**Results for magnesium-doped crystals: change in volume per atom, maximum gap near the Fermi level and distance to the site's neighbours**

Here we collect change in volume per atom, maximum gap near the Fermi level and distance to the site's neighbours of 10 magnesium-doped crystals, each value calculated with PBEsol using VASP 6.6.1.

| crystal | crystal structure | defect | change in volume (%) | max. gap near the Fermi level (eV) | mean distance to neighbours (Å) |
|---|---|---|---|---|---|
| RbMnSb | P4/nmm | Mg-doped, −1.5% biaxial strain in the (001) plane, cell of 24 atoms | 0.520 | 0.48 | 2.82 |
| Si5Ge | I-4m2 | Mg-doped, cell of 30 atoms | 1.898 | 0.34 | 2.57 |
| Al3InAs3P | Cm | Mg-doped, cell of 32 atoms | −0.299 | 1.28 | 2.56 |
| AlInAs2 | Cm | Mg-doped, cell of 24 atoms | −0.630 | 0.61 | 2.56 |
| AlInAsP | P3m1 | Mg-doped, cell of 36 atoms | 0.540 | 0.81 | 2.56 |
| GaAlAs2 | R3m | Mg-doped, cell of 28 atoms | 1.035 | 0.72 | 2.55 |
| Al2InAsP2 | P3m1 | Mg-doped, cell of 24 atoms | −0.647 | 1.24 | 2.49 |
| Na2PdC2 | P-3m1 | Mg-doped, −1.2% biaxial strain in the (0001) plane, cell of 30 atoms | −0.281 | 0.60 | 2.36 |
| CdH2O2 | Cm | Mg-doped, cell of 30 atoms | −3.789 | 1.81 | 2.13 |
| LiH | R-3m | Mg-doped, −2.4% biaxial strain in the (111) plane, cell of 54 atoms | 0.556 | 2.74 | 1.95 |

We see a general tendency for a larger maximum gap near the Fermi level to go with a smaller distance to the site's neighbours. Not every pair follows the pattern. For Mg-doped Al3InAs3P and Mg-doped Na2PdC2, the maximum gaps near the Fermi level are 1.28 eV and 0.60 eV, so Mg-doped Al3InAs3P has the larger maximum gap near the Fermi level, yet the distances to the site's neighbours are 2.56 Å and 2.36 Å, and the distance to the site's neighbours of Mg-doped Al3InAs3P is the larger one. Among these crystals, Mg-doped LiH shows the largest maximum gap near the Fermi level (2.74 eV), while Mg-doped Si5Ge shows the smallest (0.34 eV).